This page collects the band gap and effective hole mass of 12 crystals of space group R-3m, as calculated with PBE in Quantum ESPRESSO 7.5. The geometries used here come from an earlier relaxation with PBEsol. The mean atomic mass depends only on the formula, so it is not an outcome of the calculations.

| crystal | mean atomic mass (u) | band gap (eV) | hole mass (mₑ) |
|---|---|---|---|
| CdPb3Te4 | 156 | 0.30 | 0.239 |
| CdPb3S4 | 108 | 0.61 | 0.304 |
| Sc3InN4 | 38 | 0.67 | 0.405 |
| CuRhO2 | 50 | 0.71 | 2.099 |
| Sc3In2N5 | 43 | 1.21 | 0.409 |
| ScInN2 | 47 | 1.90 | 0.412 |
| KInS2 | 55 | 2.06 | 0.691 |
| CsIF2 | 74 | 2.50 | 1.886 |
| RbIF2 | 63 | 2.52 | 2.053 |
| RbLaS2 | 72 | 2.62 | 0.778 |
| Si3Ge3N8 | 30 | 2.68 | 0.837 |
| CaPbF4 | 54 | 4.61 | 4.649 |

On the whole, crystals with a larger effective hole mass also have a larger band gap, though the trend is not strict. This does not hold for CuRhO2 and RbLaS2. The effective hole mass of CuRhO2 is larger (2.099 mₑ against 0.778 mₑ), but its band gap of 0.71 eV is smaller than the 2.62 eV of RbLaS2. Taking only the 3 crystals that contain fluorine, the mean effective hole mass is 2.863 mₑ. For the others it is 0.686 mₑ. The effective hole mass ranges from 0.239 mₑ for CdPb3Te4 up to 4.649 mₑ for CaPbF4.